# Results for zinc vacancies: outward shift of the neighbours and maximum shift of a host atom

The table lists the outward shift of the neighbours and maximum shift of a host atom of 6 zinc vacancies. All values come from calculations with LDA in VASP 6.6.1.

| crystal | crystal structure | defect | mean outward shift of neighbours (Å) | max. shift of a host atom (Å) |
|---|---|---|---|---|
| Mg2ZnCdO4 | P3m1 | Zn vacancy, cell of 31 atoms | 0.23 | 0.395 |
| ZnO | wurtzite | Zn vacancy, cell of 35 atoms | 0.20 | 0.308 |
| Zn5CdTe3S3 | P3m1 | Zn vacancy (site 5 of 5), cell of 35 atoms | 0.15 | 0.921 |
| Mg2ZnO3 | P-3m1 | Zn vacancy, cell of 47 atoms | 0.09 | 0.116 |
| ZnPd | R-3m | Zn vacancy, cell of 31 atoms | -0.04 | 0.087 |
| ZnS | zinc blende | Zn vacancy, cell of 31 atoms | -0.11 | 0.107 |

As a rule, the maximum shift of a host atom is larger where the outward shift of the neighbours is larger, with some exceptions. Against the trend, the maximum shift of a host atom of the Zn vacancy in Mg2ZnCdO4 is smaller than that of the Zn vacancy in Zn5CdTe3S3, 0.395 Å against 0.921 Å, although its outward shift of the neighbours is larger, 0.23 Å against 0.15 Å. The maximum shift of a host atom ranges from 0.087 Å for the Zn vacancy in ZnPd to 0.921 Å for the Zn vacancy in Zn5CdTe3S3.